Ionisation energy and band gap of films with (0001) faces

Below you'll find ionisation energy and band gap for 9 films with (0001) faces. These are calculated values. I used GPAW 26.7.0 with HSE06@PBE. I didn't relax the structures with the method used here. They had been relaxed with r2SCAN beforehand.

<table>
<tr><th>crystal</th><th>crystal structure</th><th>film</th><th>ionisation energy (eV)</th><th>band gap (eV)</th></tr>
<tr><td>SiSn(0001)</td><td>P-6m2</td><td>7.0 Å, H-capped</td><td>4.77</td><td>1.05</td></tr>
<tr><td>Si2Ge2Br(0001)</td><td>–</td><td>13 Å, H-capped, Br at the surface</td><td>5.71</td><td>1.07</td></tr>
<tr><td>In2O3(0001)</td><td>R-3c</td><td>4.8 Å</td><td>6.66</td><td>2.61</td></tr>
<tr><td>La2O3(0001)</td><td>P-3m1</td><td>6.0 Å</td><td>6.68</td><td>5.37</td></tr>
<tr><td>LuOF(0001)</td><td>R-3m</td><td>6.2 Å</td><td>7.85</td><td>6.07</td></tr>
<tr><td>Ga2O3(0001)</td><td>R-3c</td><td>9.0 Å</td><td>7.98</td><td>4.54</td></tr>
<tr><td>SnO2(0001)</td><td>P3_221</td><td>12.5 Å</td><td>8.63</td><td>3.20</td></tr>
<tr><td>SiO2(0001)</td><td>P3_221</td><td>5.5 Å</td><td>9.62</td><td>5.50</td></tr>
<tr><td>BeF2(0001)</td><td>P3_121</td><td>5.3 Å</td><td>11.45</td><td>9.54</td></tr>
</table>

Crystals with a larger band gap mostly have a higher ionisation energy as well. It's a tendency, not a rule. The trend breaks for La2O3(0001) and SnO2(0001). Their band gaps are 5.37 eV and 3.20 eV, their ionisation energies 6.68 eV and 8.63 eV. So La2O3(0001) has the larger band gap but a lower ionisation energy.